**Computed volume per atom and density across crystals of space group P3m1**

Listed below are the volume per atom and density of 18 crystals of space group P3m1. The numbers come from calculations with RPBE as the method and VASP as the code. Mean atomic masses were worked out from the formulas and do not depend on the method of calculation.

<table>
<tr><th>crystal</th><th>mean atomic mass (u)</th><th>volume per atom (Å³)</th><th>density (g/cm³)</th></tr>
<tr><td>WPN</td><td>76.27</td><td>12.6</td><td>10.03</td></tr>
<tr><td>TiNbN</td><td>51.59</td><td>13.3</td><td>6.45</td></tr>
<tr><td>TaWC</td><td>125.60</td><td>13.4</td><td>15.57</td></tr>
<tr><td>Ta3VC2</td><td>102.97</td><td>13.5</td><td>12.69</td></tr>
<tr><td>TiTaC</td><td>80.28</td><td>13.8</td><td>9.68</td></tr>
<tr><td>Ta3WC2</td><td>125.12</td><td>13.8</td><td>15.06</td></tr>
<tr><td>Ta3NbC2</td><td>109.96</td><td>14.2</td><td>12.85</td></tr>
<tr><td>Zn2CdO3</td><td>48.53</td><td>14.3</td><td>5.62</td></tr>
<tr><td>NiPdRuSi6</td><td>48.30</td><td>15.2</td><td>5.29</td></tr>
<tr><td>Ni2Pt2MoSi4</td><td>79.54</td><td>15.5</td><td>8.50</td></tr>
<tr><td>AlBP2</td><td>24.93</td><td>16.4</td><td>2.52</td></tr>
<tr><td>AlBAs2</td><td>46.91</td><td>19.1</td><td>4.09</td></tr>
<tr><td>CdGeAsN</td><td>68.49</td><td>21.0</td><td>5.41</td></tr>
<tr><td>SiGe</td><td>50.36</td><td>22.6</td><td>3.70</td></tr>
<tr><td>GaInAsP</td><td>72.61</td><td>25.9</td><td>4.66</td></tr>
<tr><td>MgHgSe2</td><td>95.71</td><td>29.9</td><td>5.31</td></tr>
<tr><td>HgCdSe2</td><td>117.74</td><td>31.7</td><td>6.17</td></tr>
<tr><td>Pb2TeSe</td><td>155.24</td><td>43.1</td><td>5.98</td></tr>
</table>

- In the density column, the top value is found for TaWC and the bottom value for AlBP2, 15.57 g/cm³ and 2.52 g/cm³ respectively.
- Crystals with a higher mean atomic mass tend to have a higher density as well.
- The tendency does not hold for MgHgSe2 compared with TiNbN. With 95.71 u its mean atomic mass is higher than the 51.59 u of TiNbN, while its density of 5.31 g/cm³ is lower than 6.45 g/cm³.
- Although the atoms of MgHgSe2 are heavier, it is the less dense of the two because they take up more room: 29.9 Å³ per atom against 13.3 Å³ for TiNbN.
- Another case of this kind involves Pb2TeSe and WPN. Although Pb2TeSe has the higher mean atomic mass of the two, 155.24 u compared with 76.27 u, its density of 5.98 g/cm³ is lower than the value of 10.03 g/cm³ found for WPN.
- Comparing Pb2TeSe with WPN, the mean atomic mass is larger for Pb2TeSe, but the volume per atom is larger as well, 43.1 Å³ against 12.6 Å³. This is why Pb2TeSe is the less dense crystal.
- Splitting the table into the 5 crystals that contain carbon and the rest gives mean density values of 13.17 g/cm³ and 5.67 g/cm³.